# Calculated maximum gap near the Fermi level, change in volume per atom and distance to the site's neighbours: indium-doped crystals

Let me start with what is in the table: 6 indium-doped crystals and their maximum gap near the Fermi level, change in volume per atom and distance to the site's neighbours, each value from an unnamed-code calculation with r2SCAN+rVV10.

| crystal | crystal structure | defect | max. gap near the Fermi level (eV) | change in volume (%) | mean distance to neighbours (Å) |
|---|---|---|---|---|---|
| Sn3F8 | P2_1/c | In-doped, cell of 44 atoms | 3.646 | -1.433 | 2.086 |
| Bi2SeO2 | I4/mmm | In-doped, cell of 25 atoms | 1.123 | -1.213 | 2.256 |
| Ga2SnI6 | R3 | In-doped, cell of 36 atoms | 1.421 | -0.482 | 3.184 |
| Sc4C3 | I-43d | In-doped, cell of 28 atoms | 0.591 | 0.555 | 2.280 |
| ZnGa2SiAs4 | I-42m | In-doped, cell of 40 atoms | 1.307 | 1.152 | 2.590 |
| Si3Ge11 | Cm | In-doped, cell of 28 atoms | 0.207 | 1.591 | 2.583 |

Most of the time, the crystal with the larger change in volume per atom is the one with the smaller maximum gap near the Fermi level. One exception is In-doped Ga2SnI6 against In-doped Bi2SeO2: In-doped Ga2SnI6 has the larger change in volume per atom (-0.482 % against -1.213 %), yet its maximum gap near the Fermi level is larger, 1.421 eV against 1.123 eV. If we look down the maximum gap near the Fermi level column, In-doped Sn3F8 has the largest maximum gap near the Fermi level, 3.646 eV, while In-doped Si3Ge11 has the smallest maximum gap near the Fermi level, 0.207 eV.